Each of the 13 point defects in crystals that contain tungsten below is given with its distance to the site's neighbours, substitution energy and change in volume per atom. These were calculated with r2SCAN+D3(BJ) in VASP.

```
crystal     crystal structure                      defect  mean distance to neighbours (Å)  substitution energy (eV)  change in volume (%)
TaWS4                   P-6m2  La-doped, cell of 24 atoms                             2.68                     1.961                 5.859
W2Mo2Se3S5               P3m1  Sb-doped, cell of 36 atoms                             2.74                     2.894                 1.575
W2Se3S                  P-6m2   I-doped, cell of 36 atoms                             2.80                     2.025                 1.229
W2TeSe2S                 P3m1  Br-doped, cell of 24 atoms                             2.67                     1.504                 0.749
WMoTeSe3                 P3m1  Nb-doped, cell of 24 atoms                             2.65                    -1.013                 0.621
WMoS4                   P-6m2  Nb-doped, cell of 24 atoms                             2.44                    -0.862                 0.372
TaWSe2S2                 P3m1   P-doped, cell of 24 atoms                             2.41                     1.760                 0.173
WMo3Se5S3                P3m1  As-doped, cell of 36 atoms                             2.53                     1.774                -0.087
W2Te2SeS                 P3m1   P-doped, cell of 24 atoms                             2.44                     1.385                -0.591
WTeSe                  P6_3mc  As-doped, cell of 24 atoms                             2.52                     1.385                -0.763
W2SeS3                   Pmm2  Cr-doped, cell of 24 atoms                             2.34                     1.025                -1.021
TaWTeS3                  P3m1   V-doped, cell of 24 atoms                             2.39                     0.659                -1.327
NbWSe2S2                P-6m2   F-doped, cell of 24 atoms                             2.29                    -2.226                -1.349
```

Most pairs of crystals follow one pattern. The one with the larger distance to the site's neighbours also has the higher substitution energy. One exception is Nb-doped WMoTeSe3 against P-doped TaWSe2S2. Nb-doped WMoTeSe3 has the larger distance to the site's neighbours (2.65 Å against 2.41 Å), but its substitution energy is lower: -1.013 eV against 1.760 eV. Of these crystals, Sb-doped W2Mo2Se3S5 has the highest substitution energy, at 2.894 eV. F-doped NbWSe2S2 has the lowest substitution energy, at -2.226 eV. Defect energies are for neutral defects. Atoms are taken from or given to the pure elements.